For 10 crystals that contain lanthanum, the table shows the Fermi velocity, degree of spin polarisation near the Fermi level and maximum atomic spin moment. These were obtained from PBEsol calculations in VASP 6.6.1.

```
crystal  structure  mean Fermi velocity (×10⁵ m/s)  degree of spin polarisation (%)  max. spin moment of an atom (μB)
LaSm     CsCl type                            1.02                             82.1                               5.6
LaSm          R-3m                            1.08                             70.7                               5.6
LaSm        P4/mmm                            1.25                             71.2                               5.6
LaMnAu2     P4/mmm                            4.40                             23.5                               3.9
LaMnCu2     P4/mmm                            4.17                             21.3                               3.6
LaMg2Mn     P4/mmm                            3.31                             13.0                               3.5
LaZn2Fe     P4/mmm                            2.36                             49.5                               2.3
LaVN2       P4/mmm                            2.12                             77.8                               1.8
LaVZn2      P4/mmm                            2.39                              4.8                               1.5
LaMnAl2     P4/mmm                            2.67                             17.9                               1.4
```

The table shows an inverse link. A higher degree of spin polarisation near the Fermi level mostly comes with a lower Fermi velocity. LaMnAu2 does not fit the pattern when set beside LaVZn2. Its degree of spin polarisation near the Fermi level is higher (23.5 % against 4.8 %). Its Fermi velocity is higher (4.40 ×10⁵ m/s against 2.39 ×10⁵ m/s). The Fermi velocity is highest for LaMnAu2, with 4.40 ×10⁵ m/s. It is lowest for LaSm (CsCl type), with 1.02 ×10⁵ m/s.